Density of states near the Fermi level, outward shift of the neighbours and maximum shift of a host atom for a set of phosphorus vacancies in crystals that contain phosphorus

We have now completed PBEsol calculations in VASP for 6 phosphorus vacancies in crystals that contain phosphorus, and the table below gives the resulting density of states near the Fermi level, outward shift of the neighbours and maximum shift of a host atom for each of them.

| crystal | crystal structure | defect | DOS within 0.4 eV of the Fermi level (states/eV per atom) | mean outward shift of neighbours (Å) | max. shift of a host atom (Å) |
|---|---|---|---|---|---|
| SrCuP | P6_3/mmc | P vacancy, cell of 23 atoms | 0.3 | 0.266 | 0.266 |
| Nb2PC | P6_3/mmc | P vacancy, cell of 31 atoms | 0.4 | 0.031 | 0.042 |
| NiMoP2 | P-3m1 | P vacancy, +0.8% biaxial strain in the (0001) plane, cell of 35 atoms | 0.4 | 0.102 | 0.186 |
| ZrP | rock salt | P vacancy, cell of 31 atoms | 0.5 | 0.121 | 0.121 |
| Ni2AsP | P-6m2 | P vacancy, cell of 35 atoms | 0.5 | 0.274 | 0.404 |
| ZrTi3P2Te4 | – | P vacancy (next to 4 Ti and 2 Zr), sheet, cell of 19 atoms | 0.5 | 0.037 | 0.117 |

Among these crystals, the P vacancy in Ni2AsP has the largest maximum shift of a host atom, at 0.404 Å, while the P vacancy in Nb2PC has the smallest, at 0.042 Å. There is a general tendency for the outward shift of the neighbours to be larger where the maximum shift of a host atom is larger, even if not every crystal follows it. Against this trend, the P vacancy in NiMoP2 combines a larger maximum shift of a host atom than the P vacancy in ZrP (0.186 Å versus 0.121 Å) with an outward shift of the neighbours that is smaller (0.102 Å versus 0.121 Å).